Results for films with (10-10) faces: electron affinity, minimum direct gap and ionisation energy

The table below lists the electron affinity, minimum direct gap and ionisation energy of 13 films with (10-10) faces, calculated with PBE in the unnamed plane-wave code.

```
crystal            crystal structure                     film  electron affinity (eV)  minimum direct gap (eV)  ionisation energy (eV)
MgZn3Cd2O6(10-10)                  –  10 Å, Cd at the surface                     4.6                    1.125                   5.772
CdS(10-10)                  wurtzite                   14.6 Å                     4.6                    1.360                   5.956
Zn4CdO5(10-10)                     –  14 Å, Cd at the surface                     4.6                    0.442                   4.993
AlInCu2O4(10-10)               P-3m1                   10.8 Å                     4.5                    0.793                   4.928
ZnS(10-10)                    P6_3mc                   13.3 Å                     4.0                    1.845                   5.831
GaP(10-10)                  wurtzite                   10.1 Å                     3.8                    1.518                   5.264
Mg6Te2SeS3(10-10)               P31m                   12.8 Å                     3.4                    2.549                   5.951
Ge(10-10)                        R-3          3.6 Å, H-capped                     3.2                    2.065                   5.303
SiGe(10-10)                     R-3m          3.4 Å, H-capped                     3.0                    2.262                   5.223
SiC(10-10)                  wurtzite         21.4 Å, H-capped                     2.5                    2.835                   4.920
CaLiAs(10-10)                  P-62m                   12.4 Å                     2.1                    0.830                   2.963
Cs2BrCl(10-10)                  R-3m                    8.9 Å                     1.9                    3.189                   5.058
GeC(10-10)                  wurtzite          8.4 Å, H-capped                     1.8                    2.692                   4.451
```

The minimum direct gap ranges from 0.442 eV for Zn4CdO5(10-10) to 3.189 eV for Cs2BrCl(10-10). If you compare the minimum direct gap and the electron affinity column, you will see that a larger minimum direct gap mostly goes with a smaller electron affinity.

Not every pair fits. Take ZnS(10-10) (minimum direct gap 1.845 eV, electron affinity 4.0 eV) and CaLiAs(10-10) (minimum direct gap 0.830 eV, electron affinity 2.1 eV): ZnS(10-10) has the larger minimum direct gap, yet its electron affinity is larger. Among the crystals in the table, 3 contain oxygen. Their mean minimum direct gap is 0.787 eV, compared with 2.115 eV for all others.